The table holds 13 crystals of space group Cm. It lists their mean nearest-neighbour distance and minimum direct gap. VASP 6.6.1 was used to compute these with r2SCAN. The mean atomic mass is not a calculated result. It follows from the formula.

| crystal | mean nearest-neighbour distance (Å) | mean atomic mass (u) | minimum direct gap (eV) |
|---|---|---|---|
| Ge3Sn2Se4S | 2.587 | 80.3 | 0.18 |
| AlGaIn2Sb2As2 | 2.564 | 90.0 | 0.33 |
| InGe2SbTe5 | 2.788 | 113.3 | 0.47 |
| Si2Ge2Sn | 2.430 | 64.0 | 0.75 |
| Ga3SbAsP | 2.429 | 72.8 | 0.76 |
| AlBAs2 | 2.196 | 46.9 | 0.80 |
| Ge5Te3SeS | 2.650 | 85.7 | 0.85 |
| AlIn2BN4 | 1.794 | 40.4 | 1.02 |
| AlB3PN3 | 1.573 | 16.6 | 1.29 |
| Al3Ga2P5 | 2.365 | 37.5 | 2.39 |
| Zn2Al3InO8 | 1.908 | 32.5 | 2.78 |
| AlGaO3 | 1.824 | 28.9 | 4.11 |
| ScNb2AlO8 | 1.897 | 32.1 | 4.12 |

InGe2SbTe5 has the largest mean nearest-neighbour distance in the table, at 2.788 Å. AlB3PN3 has the smallest, at 1.573 Å. The mean atomic mass mostly grows with the mean nearest-neighbour distance. A few crystals may break this pattern. Zn2Al3InO8 and AlIn2BN4 go against this tendency. Zn2Al3InO8 has the larger mean nearest-neighbour distance, 1.908 Å against 1.794 Å. Yet its mean atomic mass is lower, 32.5 u against 40.4 u.